With WC in SIESTA 5.4.2, we calculate the band gaps of 14 crystals that contain sulfur and list them below. All structures here are relaxed beforehand with PBEsol. The formula gives the mean atomic mass directly, independent of the calculations.

```
crystal	structure	mean atomic mass (u)	band gap (eV)
PtSn3Se7S	Cm	95	0.28
PtSn3Se4S4	C2/m	83	0.29
Cs2MnS2	Ibam	77	1.11
PtSn3Se2S6	R-3m	75	0.53
ZrHf3S8	Cmmm	74	0.00
Ba2TiNbS6	P-3m1	61	0.00
Ba2VGeS6	P-3m1	59	0.00
Ba2VCrS6	P-3m1	57	0.00
Nb4MnC2S4	P2/m	53	0.00
ZnS	P6_3mc	49	2.40
Al2In2S5O	C2	46	0.69
ZrTiS4	P-4m2	45	0.16
AlInS2O	C2	44	0.22
Na2SO4	Fddd	20	5.17
```

We see no clear link between the band gap and the mean atomic mass here. If we take the 3 crystals that contain oxygen, their band gap averages 2.03 eV. The rest average 0.43 eV. With WC, calculated band gaps usually fall below the measured ones.